The table covers 10 crystals of space group R3. Their minimum direct gap and effective electron mass were not measured but calculated, using PBE as implemented in SIESTA. Before these calculations, all structures were relaxed with r2SCAN. Unlike the other columns, the mean atomic mass came directly from the formula of each crystal.

```
crystal     minimum direct gap (eV)  mean atomic mass (u)  electron mass (mₑ)
Mg2HfGeO6                       4.3                  39.6                0.50
Mg2SiSnO6                       3.8                  29.1                0.37
Mg2TiGeO6                       3.3                  26.5                1.38
MgZrCdGeO6                      3.1                  39.7                0.36
MgHfCdGeO6                      3.1                  48.4                0.33
MgCdSiGeO6                      2.7                  33.3                0.31
Mg2GeSnO6                       2.7                  33.6                0.28
Zn2SiSnO6                       2.7                  37.4                0.26
Cd2SiSnO6                       1.8                  46.8                0.22
MgCdGeSnO6                      1.6                  42.4                0.23
```

The minimum direct gap was largest for Mg2HfGeO6 and smallest for MgCdGeSnO6, with values of 4.3 eV and 1.6 eV. A larger minimum direct gap tended to go with a larger effective electron mass in this table. An example that did not follow was Mg2HfGeO6 against Mg2TiGeO6. The minimum direct gap was 4.3 eV for Mg2HfGeO6 and 3.3 eV for Mg2TiGeO6, yet the effective electron mass of Mg2HfGeO6 (0.50 mₑ) was smaller than that of Mg2TiGeO6 (1.38 mₑ). Averaged over the 5 crystals that contain cadmium, the minimum direct gap was 2.5 eV. For the remaining crystals the mean was 3.4 eV.